For 7 crystals with the rutile structure, the mean nearest-neighbour distance and lattice parameter c were calculated with SevenNet-l3i5+D3(BJ) using SevenNet, and the values are given below. The values of mean atomic mass were obtained from the formula, not from the calculations.

| crystal | mean atomic mass (u) | mean nearest-neighbour distance (Å) | c (Å) |
|---|---|---|---|
| SnO2 | 50.2 | 2.077 | 3.234 |
| SiO2 | 20.0 | 1.769 | 2.684 |
| GeO2 | 34.9 | 1.895 | 2.902 |
| CaF2 | 26.0 | 2.252 | 3.579 |
| TiO2 | 26.6 | 1.955 | 2.962 |
| ZrO2 | 41.1 | 2.117 | 3.278 |
| HfO2 | 70.2 | 2.086 | 3.218 |

- Of all entries, CaF2 has the largest lattice parameter c, at 3.579 Å, while SiO2 has the smallest, at 2.684 Å.
- Where the mean nearest-neighbour distance is larger, the lattice parameter c is mostly larger too.
- An exception is found in HfO2 and SnO2: the mean nearest-neighbour distance of HfO2 is larger (2.086 Å against 2.077 Å), yet its lattice parameter c is smaller (3.218 Å against 3.234 Å).
- The lattice parameter c is seen to rise at every step of the series SiO2 2.684 Å, GeO2 2.902 Å, SnO2 3.234 Å, in which a single element is replaced by the next one down its group.